## Substitution energy and distance to the site's neighbours across point defects in crystals that contain nitrogen

For 7 point defects in crystals that contain nitrogen, the table gives substitution energy and distance to the site's neighbours. Everything in it was computed with HSE06 in the unnamed code.

```
crystal	crystal structure	defect	substitution energy (eV)	mean distance to neighbours (Å)
Al6C3N2	R-3m	Si-doped, cell of 44 atoms	5.10	2.2362
Ti2N	I4_1/amd	Se-doped, cell of 30 atoms	5.07	2.3165
YN	rock salt	La-doped, cell of 54 atoms	1.45	2.5226
Ta3N5	Cmcm	Zr-doped, cell of 48 atoms	1.08	2.1651
Y4HfN5	I4/m	S-doped, cell of 30 atoms	0.81	2.5881
CuBC4N4	P-43m	Ag-doped, cell of 40 atoms	0.81	2.2510
Zr5C3N2	R-3m	Ti-doped, cell of 30 atoms	0.55	2.2507
```

Comparing the substitution energy with the distance to the site's neighbours across the table, there is no clear pattern. These are neutral defects, with energies given for atom exchange with the pure elements.